Using UPET and PET-OMat-S, we obtained the mean nearest-neighbour distance and density of 13 crystals of space group R3, listed in the table that follows. The mean atomic mass listed alongside is simply derived from each formula.

```
crystal     mean nearest-neighbour distance (Å)  density (g/cm³)  mean atomic mass (u)
Ca2VBO6                                   1.712              3.3                  23.8
WSiSnO6                                   1.863              5.9                  47.4
Mg2TiSiO6                                 1.867              3.8                  22.1
V2AlGaO6                                  1.939              4.9                  29.5
Li2NbSbO6                                 1.986              5.0                  32.5
TiV2RuO6                                  1.998              5.4                  34.7
ScRuBi2O6                                 2.129              8.2                  66.0
Pd4TeS7                                   2.255              5.8                  64.8
CrCo3Si4                                  2.300              6.3                  42.6
Ru4Ge3Sn                                  2.507             10.0                  92.6
Pd4Si3Ge                                  2.581              8.1                  72.8
CuAuSn2                                   2.683              9.5                 124.5
GaIn2BiSe6                                2.692              6.1                  98.2
```

The mean nearest-neighbour distance and the mean atomic mass largely go together in this set: a larger mean nearest-neighbour distance usually comes with a higher mean atomic mass. One exception is given by Li2NbSbO6 and WSiSnO6: the mean nearest-neighbour distance is larger for Li2NbSbO6 (1.986 Å) than for WSiSnO6 (1.863 Å), while the mean atomic mass is lower for Li2NbSbO6 (32.5 u) than for WSiSnO6 (47.4 u).